Values of mean nearest-neighbour distance and effective hole mass in single layers

For 11 single layers I have put together the mean nearest-neighbour distance and effective hole mass below. None of these numbers are measured. They come from PBE calculations run in GPAW 26.7.0.

| crystal | mean nearest-neighbour distance (Å) | hole mass (mₑ) |
|---|---|---|
| Bi4Te5Se | 3.053 | 0.69 |
| InTe | 2.844 | 0.84 |
| PtSnSe4 | 2.570 | 0.44 |
| ZrHfS4 | 2.559 | 0.26 |
| PtSe2 | 2.529 | 1.80 |
| CrBr3 | 2.520 | 3.46 |
| Ge2PBr | 2.505 | 0.39 |
| HfTiS4 | 2.470 | 0.20 |
| Ga8TeSe3S4 | 2.452 | 0.28 |
| PtGe2Se3S3 | 2.447 | 0.36 |
| W2Se3O | 2.305 | 2.65 |

Of the crystals in the table, CrBr3 has the largest effective hole mass (3.46 mₑ) and HfTiS4 the smallest effective hole mass (0.20 mₑ). I could not find any clear connection between the mean nearest-neighbour distance and the effective hole mass in these crystals. Although PtSe2 and Ge2PBr hardly differ in mean nearest-neighbour distance (2.529 Å, 2.505 Å), they differ clearly in effective hole mass (1.80 mₑ, 0.39 mₑ). If you separate out the 4 crystals that contain sulfur, their mean effective hole mass is 0.28 mₑ, compared with 1.47 mₑ for the rest.